Volume per atom and minimum optical phonon frequency of crystals of two elements

We calculated the volume per atom and minimum optical phonon frequency of 8 crystals of two elements with SevenNet-l3i5. The calculations were run in SevenNet. The results are in the table.

```
crystal  structure  volume per atom (Å³)  min. optical phonon at Γ (cm⁻¹)
AgSn3         Cmmm                  25.8                           −38.33
CrNi4         I4/m                  10.9                           193.09
PbO2        rutile                  14.7                            71.05
VPb3         Pm-3n                  27.1                           −32.54
Si3Ge         Fmm2                  22.3                           152.37
WMo2          Fmmm                  16.0                            78.63
WSi2        I4/mmm                  13.7                           231.44
Si3Ge         P3m1                  21.2                           108.43
```

- In most cases, a larger volume per atom goes with a lower minimum optical phonon frequency. There may be exceptions.
- Si3Ge (Fmm2) and PbO2 go against this trend. The volume per atom of Si3Ge (Fmm2) is larger (22.3 Å³ against 14.7 Å³). But its minimum optical phonon frequency is higher (152.37 cm⁻¹ against 71.05 cm⁻¹).
- We split the table into two groups. The 3 crystals that contain silicon have a mean minimum optical phonon frequency of 164.08 cm⁻¹. The others average 54.38 cm⁻¹.

Some frequencies in the table are negative. These are imaginary frequencies. They show that the structure is not stable in this form.